Computed formation energy and density for crystals that contain antimony

The following table contains calculated formation energy and density for 16 crystals that contain antimony. The calculations were done with PBEsol in VASP.

| crystal | formation energy (eV/atom) | density (g/cm³) |
|---|---|---|
| Al2SbCl (R-3m) | -0.0928 | 3.77 |
| TaSbS5 (Amm2) | -0.2345 | 4.16 |
| Al3GaSb4 (Pmm2) | 0.1336 | 4.77 |
| Al2In2Sb3P (P3m1) | -0.1118 | 4.78 |
| Ga5SbAs6 (P31m) | -0.1382 | 5.25 |
| In3SbS3 (R3c) | -0.3583 | 5.41 |
| AlIn5Sb3As3 (P3m1) | -0.1237 | 5.42 |
| Al2Ga3SbN6 (P3m1) | -0.6267 | 5.44 |
| Ga4InSb2As3 (Cm) | -0.1957 | 5.50 |
| LaSb5O12 (R-3m) | -1.8168 | 6.15 |
| SbAsTe2Se (Cm) | -0.1049 | 6.35 |
| In5Au2Sb7 (R3m) | 0.0127 | 6.63 |
| LaSbTe (P4/nmm) | -1.2947 | 7.15 |
| La2ZnNiSb4 (P-4m2) | -0.7544 | 7.66 |
| V6BiSb3 (R3m) | -0.0932 | 8.35 |
| Cu2Au2BiSb (I4mm) | -0.0105 | 12.48 |

In this table I see no clear relation between the formation energy and the density.